The table summarizes the distance to the site's neighbours, substitution energy and change in volume per atom computed for 9 point defects in crystals that contain aluminium, using the r2SCAN method as implemented in VASP 6.6.1.

| crystal | crystal structure | defect | mean distance to neighbours (Å) | substitution energy (eV) | change in volume (%) |
|---|---|---|---|---|---|
| Ti3Al | P6_3/mmc | Ge-doped, cell of 24 atoms | 2.8359 | -0.6 | -0.7 |
| LuAl3 | P6_3/mmc | Cd-doped, cell of 24 atoms | 2.9865 | 0.5 | 1.2 |
| Al2GaInSb4 | Amm2 | Sn-doped, cell of 32 atoms | 2.9004 | 1.0 | 1.9 |
| InAlN2 | R3m | Sn-doped, cell of 28 atoms | 2.0733 | 1.1 | 0.5 |
| Ti2NbAl9 | C2/m | Hg-doped, cell of 24 atoms | 2.8751 | 1.5 | 1.9 |
| AlGa2SbAs2 | P3m1 | Si-doped, cell of 24 atoms | 2.4151 | 1.7 | -0.3 |
| AlInAs2 | P-4m2 | Ge-doped, cell of 32 atoms | 2.5566 | 2.1 | 1.0 |
| AlGaAg2Se4 | I-4 | Sn-doped, cell of 32 atoms | 2.6903 | 2.4 | 2.6 |
| ScAlN2 | Cm | Ge-doped, cell of 36 atoms | 1.8498 | 3.9 | -0.4 |

With 3.9 eV, the substitution energy of Ge-doped ScAlN2 is the highest in the set. The lowest substitution energy, -0.6 eV, is calculated for Ge-doped Ti3Al. In most cases, the distance to the site's neighbours is smaller where the substitution energy is higher. An exception is provided by Sn-doped AlGaAg2Se4 and Sn-doped InAlN2: Sn-doped AlGaAg2Se4 has the higher substitution energy (2.4 eV against 1.1 eV), yet its distance to the site's neighbours is larger (2.6903 Å against 2.0733 Å).

The defect energies are calculated for neutral defects, with atoms exchanged with the pure elements.